For 11 crystals that contain aluminium, the table gives the minimum direct gaps as calculated with PBEsol+D3 in PySCF. The crystal structures were relaxed beforehand with PBEsol, a different method from the one used for these values. One column is not a calculated result: the mean atomic mass, which is fixed by the formula.

```
crystal          structure  minimum direct gap (eV)  mean atomic mass (u)
AlN               wurtzite                     4.13                    20
AlN              rock salt                     5.62                    20
AlP               wurtzite                     2.33                    29
GaAlN2               P-4m2                     2.79                    31
GaAlP2                P3m1                     1.53                    40
AlBiO3    cubic perovskite                     1.77                    57
Al4SbAs3              Pmm2                     0.77                    57
Al2Se3                  R3                     1.05                    58
AlBSbAs                R3m                     1.25                    59
AlBBiAs                R3m                     0.52                    80
Al2Te3                  R3                     0.63                    87
```

Looking at the minimum direct gap column, the largest value belongs to AlN (rock salt) (5.62 eV) and the smallest to AlBBiAs (0.52 eV). On the whole, the minimum direct gap is smaller where the mean atomic mass is higher. The tendency does not hold for AlBSbAs and Al4SbAs3: AlBSbAs has the higher mean atomic mass, 59 u against 57 u, but a larger minimum direct gap, 1.25 eV against 0.77 eV. Splitting the table, the 3 crystals that contain nitrogen give a mean minimum direct gap of 4.18 eV and the remaining ones 1.23 eV.